## Volume per atom and density across a set of crystals that contain hafnium

We calculated the volume per atom and density of 19 crystals that contain hafnium with GFN1-xTB, running the calculations in tblite 0.8.0. The table gathers the results. One column needs no calculation at all: the mean atomic mass comes straight from the formula.

```
crystal              volume per atom (Å³)  density (g/cm³)  mean atomic mass (u)
ZrHfTi2Se8 (C222)                  24.036            5.741                 83.10
HfW3S8 (P-6m2)                     18.086            7.548                 82.21
Zr2HfNbS8 (C222)                   22.282            4.411                 59.19
Zr3HfS8 (C222)                     24.164            4.058                 59.05
Hf2Ti5N7 (Immm)                     9.506            8.664                 49.60
HfTiV2C2N2 (P4/mmm)                 9.411            8.387                 47.53
HfTi7N4 (Imm2)                     12.532            6.289                 47.47
HfV3C4 (Pm-3m)                      9.597            8.205                 47.42
HfV3C4 (C2/m)                       9.333            8.437                 47.42
HfTi3N4 (P4/mmm)                    9.451            8.304                 47.26
HfTi4N5 (Immm)                      9.346            7.818                 44.00
HfSi5Ge2C4 (Pmm2)                  15.090            4.697                 42.68
HfTi5CN5 (P3m1)                     9.529            7.259                 41.66
HfSi2N4 (P2_1/m)                   12.828            5.375                 41.53
HfTi5C3N3 (Cm)                      9.809            6.996                 41.32
HfTi6C7 (R-3m)                     10.080            6.469                 39.27
HfTa2Si9C12 (P31m)                 12.202            5.315                 39.05
HfSi4C5 (Imm2)                     12.161            4.791                 35.09
HfSi5N8 (Pm)                       12.030            4.249                 30.78
```

Sort the rows by volume per atom and the density mostly drops as you go, so a larger volume per atom usually means a lower density. The trend breaks for ZrHfTi2Se8 and HfSi5N8: ZrHfTi2Se8 has a larger volume per atom (24.036 Å³, against 12.030 Å³ for HfSi5N8), but the density of ZrHfTi2Se8 is higher, at 5.741 g/cm³ against 4.249 g/cm³. Why is ZrHfTi2Se8 denser than HfSi5N8 when its atoms take up more room? The answer is atomic mass: the average atom in ZrHfTi2Se8 weighs 83.10 u, while in HfSi5N8 it weighs 30.78 u. We can also point to HfW3S8 and HfSi4C5 as an exception. The values of volume per atom are 18.086 Å³ and 12.161 Å³, so HfW3S8 has the larger volume per atom. Its density, though, is higher than that of HfSi4C5, with 7.548 g/cm³ against 4.791 g/cm³. Although HfW3S8 has the larger volume per atom, it is the denser of the two. This is because the mean atomic mass of HfW3S8 is 82.21 u, compared with 35.09 u for HfSi4C5. The highest density belongs to Hf2Ti5N7 (8.664 g/cm³), the lowest to Zr3HfS8 (4.058 g/cm³). A mean density of 8.343 g/cm³ for the 3 crystals that contain vanadium stands against 6.124 g/cm³ for all the others.